Calculations with PBE in GPAW provide the substitution energy and distance to the site's neighbours of 7 indium-doped crystals, which are given in the table below.

| crystal | crystal structure | defect | substitution energy (eV) | mean distance to neighbours (Å) |
|---|---|---|---|---|
| Ge2Sn4Te5Se | P3m1 | In-doped, cell of 36 atoms | 0.181 | 3.2016 |
| SnBiSbTe4 | – | In-doped, sheet, cell of 28 atoms | 0.256 | 3.1392 |
| Ba2AgSi3 | Fddd | In-doped, cell of 24 atoms | 0.594 | 2.6369 |
| Si2Ge3Sn | I-4m2 | In-doped, cell of 30 atoms | 0.413 | 2.6150 |
| Si3Ge | R3m | In-doped, +1.5% biaxial strain in the (0001) plane, cell of 28 atoms | 1.061 | 2.5909 |
| SiC | Imm2 | In-doped, cell of 30 atoms | 2.135 | 2.2360 |
| Si5SnC6 | P3m1 | In-doped, cell of 36 atoms | 3.152 | 2.1876 |

A tendency can be seen in the table: a higher substitution energy mostly comes with a smaller distance to the site's neighbours. In-doped Ba2AgSi3 and In-doped Si2Ge3Sn form an exception: with substitution energy values of 0.594 eV and 0.413 eV, the distance to the site's neighbours of In-doped Ba2AgSi3 (2.6369 Å) is larger than that of In-doped Si2Ge3Sn (2.6150 Å).